## Computed maximum atomic spin moment and maximum gap near the Fermi level of point defects in crystals that contain oxygen

Below are the maximum atomic spin moment and maximum gap near the Fermi level of 14 point defects in crystals that contain oxygen. Every value was computed with optB88-vdW using VASP. The geometries used here come from an earlier relaxation with PBE.

| crystal | crystal structure | defect | max. spin moment of an atom (μB) | max. gap near the Fermi level (eV) |
|---|---|---|---|---|
| YAlO3 | R32 | Y vacancy, cell of 39 atoms | 0.355 | 4.09 |
| Zr3HfO8 | P1 | Zr vacancy (site 3 of 3), cell of 35 atoms | 0.599 | 3.31 |
| ZrO2 | P2_1/c | Nb-doped, cell of 24 atoms | 0.708 | 3.03 |
| ScTaO4 | C2/c | Ta vacancy, cell of 23 atoms | 0.865 | 2.85 |
| BaZrO3 | I4/mcm | Zr vacancy, cell of 29 atoms | 0.423 | 2.84 |
| SrZrO3 | cubic perovskite | 4.17% N | 0.398 | 2.79 |
| TiSiO4 | I-4 | Ag-doped, cell of 24 atoms | 0.136 | 2.42 |
| LiPbIO | C2/m | I interstitial, cell of 25 atoms | 0.236 | 1.77 |
| AlGaIn2O6 | P-6m2 | In vacancy, cell of 39 atoms | 0.308 | 1.59 |
| SnP2O7 | P-1 | As-doped, cell of 40 atoms | 0.414 | 1.06 |
| Sr2VGaO6 | Fm-3m | Cl-doped, cell of 40 atoms | 0.869 | 1.05 |
| GeSnO4 | Pmn2_1 | Ge vacancy, cell of 23 atoms | 0.604 | 1.00 |
| SiSn3O8 | R-3 | N-doped, cell of 24 atoms | 0.533 | 0.94 |
| Zn2In2CdO6 | R3m | Zn-on-In antisite (5-fold site), cell of 44 atoms | 0.385 | 0.39 |

Across these crystals, the maximum atomic spin moment and the maximum gap near the Fermi level do not appear to be related in any obvious way. The maximum gap near the Fermi level is largest for the Y vacancy in YAlO3 and smallest for the Zn-on-In antisite in Zn2In2CdO6, at 4.09 eV and 0.39 eV respectively.